Computed net spin moments per atom of crystals that contain oxygen

In this experiment 11 crystals that contain oxygen were calculated with WC in Quantum ESPRESSO 7.5, and their net spin moments per atom are set out below. The structures used here come from an earlier relaxation carried out with PBE. The column of mean atomic mass derives from the formula alone, not from the calculations. Whether all of these crystals can actually be made is not established by calculations of this kind, and some exist only as theoretical structures.

\begin{tabular}{lrrr}
\hline
crystal & structure & net moment per atom (μB) & mean atomic mass (u) \\
\hline
TiAl2PbO6 & P-3m1 & 0.00 & 41 \\
Ca3HfMoO7 & I4mm & 0.05 & 42 \\
Sr3ZrMoO7 & I4mm & 0.07 & 47 \\
HfMoPb3O7 & I4mm & 0.13 & 84 \\
V2WMoO8 & P1 & 0.31 & 42 \\
Ni2CuO3 & P-3m1 & 0.48 & 38 \\
MnFe5O8 & F-43m & 0.64 & 33 \\
V2O3 & Ia-3 & 0.80 & 30 \\
ZnFe5O8 & F-43m & 1.00 & 34 \\
ScFeO3 & R3c & 1.00 & 30 \\
MnCoO3 & R-3 & 1.20 & 32 \\
\hline
\end{tabular}

The net spin moment per atom and the mean atomic mass broadly run against each other: crystals whose net spin moment per atom is larger mostly have a lower mean atomic mass. The tendency fails for HfMoPb3O7 relative to TiAl2PbO6: the net spin moment per atom is larger for HfMoPb3O7 (0.13 μB, as against 0.00 μB), whereas the mean atomic mass is higher (84 u, as against 41 u).

MnCoO3 shows the largest net spin moment per atom in the table (1.20 μB), TiAl2PbO6 the smallest (0.00 μB). For the 4 crystals that contain molybdenum, the mean net spin moment per atom comes to 0.14 μB. The remaining crystals average 0.73 μB.